# Overview of band gaps in crystals that contain titanium

For this table we calculated the band gaps of 6 crystals that contain titanium, using HSE06 as implemented in the unnamed code. We started from structures that had been relaxed with PBEsol. The mean atomic mass is not a calculated result. It follows directly from the formula.

```
crystal	band gap (eV)	mean atomic mass (u)
Mg2TiO4 (spinel)	6.3	23
ZrTiO4 (P2/c)	4.4	34
Zr2Hf2TiO10 (R-3m)	3.6	50
Ti3Bi (P6_3/mmc)	0.0	88
Hf3TiN4 (Pm-3m)	0.0	80
Ti3NbCu2 (P4/mmm)	0.0	61
```

If you split the table, the 3 crystals that contain oxygen come to a mean band gap of 4.8 eV, compared with 0.0 eV for the rest. Looking at band gap and mean atomic mass side by side, most crystals with a larger band gap show a lower mean atomic mass.